### Project table of crystals that contain aluminium with density and product of resistivity and mean free path

We ran r2SCAN calculations in the unnamed code on 13 crystals that contain aluminium and collected their density and product of resistivity and mean free path in the table below.

| crystal | structure | density (g/cm³) | resistivity × mean free path (×10⁻¹⁶ Ω m²) |
|---|---|---|---|
| AlGaNi2 | P4/mmm | 7.5 | 7.304 |
| Al2Cu | P4/mmm | 4.1 | 9.701 |
| Al3NiCuRh | Amm2 | 6.5 | 11.159 |
| TaAl3Ag2 | P4mm | 8.0 | 12.690 |
| Al3CuRu2 | P4/mmm | 7.3 | 13.280 |
| Al3CuAg | P3m1 | 5.2 | 14.130 |
| AlPt | I4_1/amd | 12.7 | 14.336 |
| AlCo2Ge2 | P-3m1 | 7.3 | 15.305 |
| AlCu | Pmma | 5.8 | 15.618 |
| Hf2AlC | R-3m | 9.9 | 18.699 |
| SrAlSi | P-6m2 | 3.2 | 19.770 |
| La2AlSi | Amm2 | 5.0 | 19.817 |
| AlWCN | P3m1 | 8.3 | 24.299 |

Knowing the product of resistivity and mean free path of a crystal here does not tell you much about its density. Although Al3CuAg and AlPt are close in product of resistivity and mean free path (14.130 ×10⁻¹⁶ Ω m² and 14.336 ×10⁻¹⁶ Ω m²), they are well apart in density (5.2 g/cm³ and 12.7 g/cm³).